## Table of density, Fermi velocity and volume per atom for crystals that contain palladium

Using Quantum ESPRESSO 7.5 at the PBE level, we calculated the density, Fermi velocity and volume per atom of 13 crystals that contain palladium. The results are tabulated below.

| crystal | density (g/cm³) | mean Fermi velocity (×10⁵ m/s) | volume per atom (Å³) |
|---|---|---|---|
| Au2Pd (I4/mmm) | 16.3 | 7.9 | 17.01 |
| NiPdPt2 (Pmmm) | 15.9 | 2.7 | 14.48 |
| AuPd (R-3m) | 15.2 | 5.0 | 16.61 |
| AgPd2Bi (Heusler) | 11.8 | 7.2 | 18.63 |
| CoNiPd2 (Pmm2) | 10.3 | 2.8 | 13.34 |
| InPd (CsCl type) | 10.2 | 9.4 | 17.97 |
| CoNi2Pd (P4/mmm) | 9.7 | 3.1 | 12.10 |
| CoNi2Pd (P-6m2) | 9.6 | 2.7 | 12.22 |
| MnPd2Sb (Heusler) | 9.5 | 5.7 | 16.96 |
| InCuAgPd (P3m1) | 9.5 | 8.3 | 17.11 |
| FeCo2Pd (P4mm) | 9.4 | 3.3 | 12.39 |
| MnCoNiPd (Pmm2) | 9.0 | 3.0 | 12.83 |
| MnFeCoPd (P4mm) | 8.7 | 2.2 | 13.10 |

As a rule, though not in every case, the volume per atom is larger where the Fermi velocity is higher. The tendency does not hold for CoNi2Pd (P4/mmm) and MnFeCoPd. The Fermi velocity is 3.1 ×10⁵ m/s for CoNi2Pd (P4/mmm) and 2.2 ×10⁵ m/s for MnFeCoPd, while the volume per atom is 12.10 Å³ and 13.10 Å³ respectively, so the volume per atom of CoNi2Pd (P4/mmm) is smaller. Averaged over the 6 crystals that contain cobalt, the Fermi velocity is 2.9 ×10⁵ m/s. The remaining crystals average 6.6 ×10⁵ m/s. Of the crystals listed, InPd has the highest Fermi velocity (9.4 ×10⁵ m/s) and MnFeCoPd the lowest (2.2 ×10⁵ m/s). The calculations cannot confirm that all of these crystals can be made. Some have so far been described only on paper.